**Change in volume per atom and distance to the site's neighbours of gallium-doped crystals**

Below are 14 gallium-doped crystals. The columns give their change in volume per atom and distance to the site's neighbours. These values come from MACE-MPA-0 calculations in MACE 0.3.16.

```
crystal,crystal structure,defect,change in volume (%),mean distance to neighbours (Å)
Co3PtSi4,R3,"Ga-doped, cell of 32 atoms",2.311,2.6604
MgAlB4,Immm,"Ga-doped, cell of 24 atoms",2.308,2.4836
Al10CoMo,R-3,"Ga-doped, cell of 48 atoms",1.773,2.8186
MnAl2O4,spinel,"Ga-doped, cell of 28 atoms",1.331,2.0250
HgZnTe2,P6_3mc,"Ga-doped, cell of 32 atoms",1.011,2.7738
MgZnO2,R-3m,"Ga-doped, cell of 32 atoms",0.861,2.0767
WSi2,I4/mmm,"Ga-doped, cell of 27 atoms",0.539,2.6441
FeCoPd2,Pmmm,"Ga-doped, cell of 32 atoms",0.290,2.7209
Al2Ru,P4/mmm,"Ga-doped, cell of 24 atoms",0.149,2.7776
NiF2,P4_2/mnm,"Ga-doped, cell of 24 atoms",-0.090,1.9381
MgSiN2,I-42d,"Ga-doped, cell of 40 atoms",-0.355,2.0247
Mg5Hg3,P6_3/mcm,"Ga-doped, cell of 32 atoms",-0.539,3.0370
SiGe2C,P3m1,"Ga-doped, cell of 36 atoms",-0.558,1.9153
KHgAs,P6_3/mmc,"Ga-doped, cell of 24 atoms",-1.123,2.5286
```

Knowing the distance to the site's neighbours does not help to predict the change in volume per atom for these crystals.